Calculations with PBEsol in Quantum ESPRESSO supply the work function, surface energy and density of states near the Fermi level of 13 films with (010) faces that contain germanium, and these values make up the table below.

| crystal | crystal structure | film | work function (eV) | surface energy (J/m²) | DOS within 0.2 eV of the Fermi level (states/eV per atom) |
|---|---|---|---|---|---|
| Ge2Sn3Pb(010) | Imm2 | 13.4 Å | 4.40 | 0.71 | 0.259 |
| Pd5PtGe3(010) | Amm2 | 17.3 Å | 4.77 | 1.55 | 0.266 |
| PdPtGe2(010) | Pmn2_1 | 11.4 Å | 4.70 | 1.55 | 0.320 |
| CoNiSiGe(010) | Pmc2_1 | 17.5 Å | 4.37 | 2.25 | 0.354 |
| Nb2GeS(010) | Imm2 | 6.9 Å | 4.52 | 2.43 | 0.494 |
| NiPtGe2(010) | P2_1/m | 7.2 Å | 4.75 | 1.55 | 0.503 |
| CuIrGe2(010) | Pnnm | 6.6 Å | 4.48 | 1.37 | 0.577 |
| Mo2Si3Ge(010) | Amm2 | 4.6 Å | 4.31 | 2.22 | 0.684 |
| W3Si4Ge2(010) | Fmm2 | 6.9 Å | 4.40 | 2.15 | 0.711 |
| Ti2SiGe(010) | Cmmm | 8.6 Å | 3.78 | 1.25 | 0.748 |
| CoCuSiGe(010) | Pmc2_1 | 5.7 Å | 4.15 | 1.72 | 0.764 |
| ScVSiGe(010) | Pmc2_1 | 10.1 Å | 4.31 | 2.10 | 1.046 |
| HfTiGe2(010) | Amm2 | 3.8 Å | 4.17 | 1.89 | 1.246 |

The highest density of states near the Fermi level in the table belongs to HfTiGe2(010) (1.246 states/eV per atom), the lowest to Ge2Sn3Pb(010) (0.259 states/eV per atom). The work function and the density of states near the Fermi level tend to move in opposite directions: where the work function is larger, the density of states near the Fermi level is mostly lower. Consider, as a counterexample, NiPtGe2(010) and Ge2Sn3Pb(010). The work function is 4.75 eV for NiPtGe2(010) and 4.40 eV for Ge2Sn3Pb(010), whereas the density of states near the Fermi level is 0.503 states/eV per atom and 0.259 states/eV per atom, so the density of states near the Fermi level of NiPtGe2(010) is higher despite its larger work function.